### Table of volume per atom and lattice parameter b for crystals of space group Pm that contain nitrogen

In the following table you will find 10 crystals of space group Pm that contain nitrogen together with their volume per atom and lattice parameter b. All of these numbers were calculated with LDA in CP2K.

```
crystal       volume per atom (Å³)   b (Å)
Ga3AlN4                     10.957  3.1450
GaIn3N4                     14.185  3.4204
GaAlN2                      10.691  3.1231
Si5SnN8                     11.065  2.9690
YAlGa3In3N8                 13.292  3.3495
Y2Sc6AlInN10                11.366  3.1938
Ga2In2As3N                  21.366  3.8429
ScAlGa2N4                   11.566  3.2153
GaIn3AsN3                   16.708  3.5161
AlGaIn2AsN3                 15.304  3.4770
```

A larger volume per atom usually goes with a larger lattice parameter b here. Compare Si5SnN8 with Ga3AlN4. Although Si5SnN8 has the larger volume per atom, 11.065 Å³ against 10.957 Å³, its lattice parameter b of 2.9690 Å is smaller than that of Ga3AlN4, 3.1450 Å. I find the largest lattice parameter b for Ga2In2As3N, 3.8429 Å, and the smallest for Si5SnN8, 2.9690 Å. Of the crystals in the table, 3 contain arsenic. Their mean lattice parameter b is 3.6120 Å, while the others average 3.2023 Å.